Table of ionisation energy, electron affinity and band gap for films with (001) faces

Below are the ionisation energy, electron affinity and band gap of 14 films with (001) faces, all calculated with PBEsol in SIESTA. For the geometries, I used structures relaxed with r2SCAN.

| crystal | crystal structure | film | ionisation energy (eV) | electron affinity (eV) | band gap (eV) |
|---|---|---|---|---|---|
| AgReO4(001) | I4_1/a | 5.7 Å | 7.1 | 5.079 | 2.0 |
| YWN3(001) | C2/c | 8.7 Å | 5.3 | 3.789 | 1.6 |
| ZnSb(001) | Pbca | 12.1 Å | 4.5 | 4.160 | 0.4 |
| Sc2AlN3(001) | I4/mmm | 6.5 Å | 2.8 | 2.149 | 0.6 |
| MgZnO2(001) | I4_1/amd | 8.5 Å | 4.4 | 2.803 | 1.6 |
| Ta2O5(001) | C2/c | 10.7 Å | 8.1 | 5.239 | 2.9 |
| TaInO4(001) | P2/c | 7.8 Å | 6.5 | 3.963 | 2.5 |
| Cu2S(001) | P4_32_12 | 5.2 Å | 4.7 | 3.424 | 1.3 |
| MgH2(001) | rutile | 4.5 Å | 4.8 | 1.911 | 2.9 |
| NaSb(001) | P2_1/c | 11.0 Å | 3.2 | 2.361 | 0.8 |
| LuVO4(001) | I4_1/a | 5.5 Å | 7.3 | 4.319 | 3.0 |
| Sr2PdO3(001) | Immm | 12.7 Å | 2.4 | 2.239 | 0.2 |
| Y2HfO5(001) | Cmcm | 5.4 Å | 3.8 | 0.933 | 2.9 |
| HfTiO4(001) | C2/m | 19.4 Å | 6.7 | 3.533 | 3.1 |

Where the ionisation energy is higher, the electron affinity tends to be larger too. Compare MgH2(001) with MgZnO2(001). The ionisation energy of MgH2(001) is higher (4.8 eV against 4.4 eV), and still its electron affinity of 1.911 eV is smaller than that of MgZnO2(001), which is 2.803 eV. A mean ionisation energy of 5.8 eV holds for the 8 crystals that contain oxygen, compared with 4.2 eV for the others. Looking at ionisation energy, Ta2O5(001) comes out highest at 8.1 eV and Sr2PdO3(001) lowest at 2.4 eV.